## Results for crystals of space group R3m: formation energy and elastic constant C44

Calculations with PET-OMAD-S, performed in UPET, provide the formation energy and elastic constant C44 of the 17 crystals of space group R3m tabulated below.

| crystal | formation energy (eV/atom) | C44 (GPa) |
|---|---|---|
| Si3GeSnC3 | 0.34 | 78 |
| CdSnSbP | 0.11 | 15 |
| Si4Ge5Sn | 0.05 | 30 |
| CdSnSb2 | 0.04 | 14 |
| Ga3In4Sb7 | -0.08 | 20 |
| GeTe | -0.10 | 41 |
| Ga2In3Sb4As | -0.10 | 19 |
| Si7GeC8 | -0.18 | 147 |
| Ga2In5P7 | -0.23 | 29 |
| Al3Ga2SbAs4 | -0.30 | 30 |
| Li4In2CdPd | -0.40 | 17 |
| ZrVWC2 | -0.44 | 89 |
| Al8SbAsP6 | -0.47 | 32 |
| Mg3Cd4Se5S2 | -0.87 | 12 |
| ScAl2InN4 | -1.06 | 110 |
| BaSrAsI | -1.51 | 15 |
| Zr2HfNb2N5 | -1.65 | 196 |

Of all crystals listed, Si3GeSnC3 shows the highest formation energy (0.34 eV/atom). At the other end of the range stands Zr2HfNb2N5, with -1.65 eV/atom. No clear relation between formation energy and elastic constant C44 can be seen in this table. The 4 crystals that contain tin have a mean formation energy of 0.14 eV/atom, compared with -0.57 eV/atom for the remaining ones.

Calculations of this kind do not show whether all of these crystals can be made. Some of them exist only on paper.